**Computed substitution energy and change in volume per atom for a set of point defects in crystals that contain oxygen**

The table lists the substitution energy and change in volume per atom of 9 point defects in crystals that contain oxygen, calculated with r2SCAN in the unnamed plane-wave code.

\begin{tabular}{lrrrr}
\hline
crystal & crystal structure & defect & substitution energy (eV) & change in volume (\%) \\
\hline
Pb3O4 & Pbam & In-doped, cell of 28 atoms & -0.8 & -2.53 \\
ZrO2 & P4\_2/nmc & Ti-doped, cell of 24 atoms & 1.4 & -2.12 \\
InCu7O4 & C2/m & N-doped, cell of 36 atoms & 2.5 & -1.53 \\
ScZnAlO4 & R3m & Li-doped, −3\% biaxial strain in the (0001) plane, cell of 28 atoms & 0.9 & -0.47 \\
TaWO4 & P-42\_1m & N-doped, cell of 24 atoms & 3.0 & 0.13 \\
LuAsO4 & I4\_1/amd & Ge-doped, cell of 48 atoms & 1.5 & 0.41 \\
Ti4O5 & I4/m & F-doped, cell of 36 atoms & 1.3 & 1.16 \\
MgZnSi2O6 & R3 & In-doped, cell of 40 atoms & 6.8 & 4.07 \\
SiO2 & rutile & Pb-doped, cell of 48 atoms & 9.1 & 4.50 \\
\hline
\end{tabular}

There is a broad tendency for the change in volume per atom and the substitution energy to rise together, with some exceptions. F-doped Ti4O5 does not follow this pattern: its change in volume per atom is larger than that of N-doped InCu7O4 (1.16 % against −1.53 %), yet its substitution energy is lower (1.3 eV against 2.5 eV). The substitution energy is highest for Pb-doped SiO2, at 9.1 eV, and lowest for In-doped Pb3O4, at −0.8 eV. Only neutral defects are considered, and the pure elements serve as the source and sink of atoms for their energies.